### Calculated density of states near the Fermi level and work function for films that contain silver

The table below lists the density of states near the Fermi level and work function of 10 films that contain silver, all calculated with HSE06 in the unnamed code. All structures used here had first been relaxed with PBEsol.

```
crystal                                film  DOS within 0.2 eV of the Fermi level (states/eV per atom)  work function (eV)
Cu3Ag5Au(110)       12 Å, Cu at the surface                                                       0.25               4.122
Ag8Au(110)          12 Å, Ag at the surface                                                       0.26               4.117
Sr3Zn3Ag4Au11(100)  11 Å, Ag at the surface                                                       0.32               3.977
BaCuAgGe2(100)       9 Å, Cu at the surface                                                       0.34               3.450
TiTaAl2Ag4(110)      8 Å, Ta at the surface                                                       0.48               4.474
TiNbAl2Ag4(110)      8 Å, Nb at the surface                                                       0.59               4.316
Li2Ag4Pd21(10-11)   11 Å, Li at the surface                                                       0.73               4.278
Cd2Ag4Pd21(10-11)   11 Å, Cd at the surface                                                       0.78               4.652
Ag2Pd7(10-11)       11 Å, Ag at the surface                                                       0.79               4.743
Ag4Au2Pd21(10-11)   11 Å, Au at the surface                                                       0.86               5.105
```

On the whole, the work function goes up with the density of states near the Fermi level: where the density of states near the Fermi level is higher, the work function tends to be larger too. Not every pair fits. BaCuAgGe2(100) has a density of states near the Fermi level of 0.34 states/eV per atom and Cu3Ag5Au(110) one of 0.25 states/eV per atom, so the density of states near the Fermi level of BaCuAgGe2(100) is higher, but the work function of BaCuAgGe2(100) is smaller: 3.450 eV, compared with 4.122 eV for Cu3Ag5Au(110). A similar exception appears for Li2Ag4Pd21(10-11) and TiTaAl2Ag4(110). Here the density of states near the Fermi level of Li2Ag4Pd21(10-11) is higher, 0.73 states/eV per atom against 0.48 states/eV per atom for TiTaAl2Ag4(110), but the work function of Li2Ag4Pd21(10-11) is smaller: 4.278 eV compared with 4.474 eV. If we split the table, the 4 crystals that contain palladium come to a mean density of states near the Fermi level of 0.79 states/eV per atom, compared with 0.37 states/eV per atom for the others. Of the crystals in the table, Ag4Au2Pd21(10-11) has the highest density of states near the Fermi level, at 0.86 states/eV per atom, and Cu3Ag5Au(110) has the lowest density of states near the Fermi level, at 0.25 states/eV per atom.